## Table of maximum atomic spin moment and maximum gap near the Fermi level for manganese-doped crystals that contain oxygen

Below are the maximum atomic spin moment and maximum gap near the Fermi level of 9 manganese-doped crystals that contain oxygen. All values were calculated with r2SCAN using VASP 6.6.1.

```
crystal    crystal structure                      defect  max. spin moment of an atom (μB)  max. gap near the Fermi level (eV)
Ti2GaCuO6                 R3  Mn-doped, cell of 40 atoms                               4.4                                0.94
MgZn3O4                 P3m1  Mn-doped, cell of 32 atoms                               4.4                                0.46
FeBO3                   R-3c  Mn-doped, cell of 40 atoms                               4.1                                0.88
InGaZnO4                 R3m  Mn-doped, cell of 49 atoms                               3.8                                1.05
Al2O3                   R-3c  Mn-doped, cell of 40 atoms                               3.7                                2.04
HfSiO4              I4_1/amd  Mn-doped, cell of 36 atoms                               3.5                                2.24
PbTiO3                  P4mm  Mn-doped, cell of 40 atoms                               2.7                                1.50
LiLa2FeO6                R-3  Mn-doped, cell of 40 atoms                               2.5                                1.07
Ta2O5                   C2/c  Mn-doped, cell of 28 atoms                               2.1                                1.26
```

As a rough rule here, the larger the maximum atomic spin moment, the smaller the maximum gap near the Fermi level. Compare Mn-doped Al2O3 with Mn-doped LiLa2FeO6. The maximum atomic spin moment is larger for Mn-doped Al2O3 (3.7 μB against 2.5 μB), but the maximum gap near the Fermi level of Mn-doped Al2O3 is larger (2.04 eV against 1.07 eV).